Values of outward shift of the neighbours and maximum shift of a host atom for 8 titanium vacancies follow. They were calculated with LDA in VASP.

| crystal | crystal structure | defect | mean outward shift of neighbours (Å) | max. shift of a host atom (Å) |
|---|---|---|---|---|
| TiMnCo2 | Heusler | Ti vacancy, cell of 31 atoms | -0.05 | 0.046 |
| TiNi5 | F-43m | Ti vacancy, cell of 23 atoms | 0.01 | 0.061 |
| ZrTiN | Pmn2_1 | Ti vacancy, cell of 23 atoms | 0.08 | 0.148 |
| Ti2CN | R-3m | Ti vacancy, +1.5% biaxial strain in the (0001) plane, cell of 27 atoms | 0.08 | 0.103 |
| ZrTiN2 | R-3m | Ti vacancy, cell of 27 atoms | 0.11 | 0.116 |
| Ba2SrTi3O9 | P4mm | Ti vacancy (site 2 of 3), cell of 29 atoms | 0.12 | 0.201 |
| TiNbO4 | P-42_1m | Ti vacancy, cell of 23 atoms | 0.15 | 0.197 |
| TiSiN2O | P2_1 | Ti vacancy, cell of 29 atoms | 0.23 | 0.785 |

Where the outward shift of the neighbours is larger, the maximum shift of a host atom is mostly larger as well. The Ti vacancy in ZrTiN2 is an exception: its outward shift of the neighbours is larger than that of the Ti vacancy in ZrTiN (0.11 Å against 0.08 Å), yet its maximum shift of a host atom is smaller (0.116 Å against 0.148 Å). The maximum shift of a host atom ranges from 0.046 Å for the Ti vacancy in TiMnCo2 to 0.785 Å for the Ti vacancy in TiSiN2O.